## Screening results: bulk modulus and Poisson's ratio for crystals of space group Cmmm

The table below lists the bulk modulus and Poisson's ratio of 7 crystals of space group Cmmm, all calculated with PBE in the unnamed code.

| crystal | bulk modulus (GPa) | Poisson's ratio |
|---|---|---|
| Li7Sn2 | 27.6 | 0.1603 |
| GeSnO4 | 188.7 | 0.2765 |
| BaSrPb2O6 | 101.6 | 0.2862 |
| Li7Ge2 | 30.9 | 0.1645 |
| TiMo | 175.8 | 0.3878 |
| Li7Pb2 | 24.1 | 0.1738 |
| NaLaZr2O6 | 144.8 | 0.2501 |

The bulk modulus and the Poisson's ratio follow each other fairly well. A higher bulk modulus usually means a higher Poisson's ratio. Not every crystal fits, though. Li7Sn2 has a bulk modulus of 27.6 GPa against 24.1 GPa for Li7Pb2, but its Poisson's ratio, at 0.1603, is lower than the 0.1738 of Li7Pb2.